7 point defects in crystals that contain vanadium listed. Their distance to the site's neighbours, change in volume per atom and density of states near the Fermi level were calculated with PBE, run in VASP 6.6.1.

\begin{tabular}{lrrrrr}
\hline
crystal & crystal structure & defect & mean distance to neighbours (Å) & change in volume (\%) & DOS within 0.4 eV of the Fermi level (states/eV per atom) \\
\hline
NbVCN & P3m1 & 25\% Pb & 2.368 & 5.558 & 0.512 \\
V3Ga & Pm-3n & 25\% Hg & 2.793 & 2.681 & 1.323 \\
V3Co & Pm-3n & Al-doped, cell of 32 atoms & 2.643 & 1.160 & 1.071 \\
V2Mn & CdI2 type & Fe-doped, cell of 27 atoms & 2.690 & -0.163 & 0.850 \\
Hf2VC3 & P2/m & 25\% Sc & 2.353 & -0.218 & 0.296 \\
V2B3 & Cmcm & 16.7\% C & 1.670 & -1.247 & 0.476 \\
VGe3 & Pm-3n & 16.7\% Si & 2.936 & -3.089 & 0.623 \\
\hline
\end{tabular}

For distance to the site's neighbours, VGe3 with 16.7% Si is at the top with 2.936 Å and V2B3 with 16.7% C at the bottom with 1.670 Å. Trend: larger distance to the site's neighbours, higher density of states near the Fermi level. It holds for most rows, not all. Not all pairs follow. For VGe3 with 16.7% Si, distance to the site's neighbours is 2.936 Å and density of states near the Fermi level is 0.623 states/eV per atom. For Al-doped V3Co, distance to the site's neighbours is 2.643 Å and density of states near the Fermi level is 1.071 states/eV per atom. So the larger distance to the site's neighbours comes with the lower density of states near the Fermi level here.